The values of minimum direct gap, ionisation energy and electron affinity shown here for 6 sheets that contain sulfur were obtained from calculations with PBE+D4, run in VASP 6.6.1. The calculations start from structures that had previously been relaxed with PBE+D3(BJ).

| crystal | form | minimum direct gap (eV) | ionisation energy (eV) | electron affinity (eV) |
|---|---|---|---|---|
| GaS | turned 180°, S over a hollow | 2.1 | 5.9 | 3.9 |
| Ga2SeS | 2 layers | 1.8 | 5.7 | 3.9 |
| BiSbS2I2 | 2 layers | 1.5 | 5.5 | 4.0 |
| In2SeS | 2 layers | 1.3 | 5.8 | 4.5 |
| In3Se2S | 2 layers | 1.2 | 5.8 | 4.6 |
| InS | 4 layers | 1.1 | 5.9 | 4.8 |

On the whole, electron affinity and minimum direct gap move in opposite directions here: where the electron affinity is larger, the minimum direct gap is mostly smaller.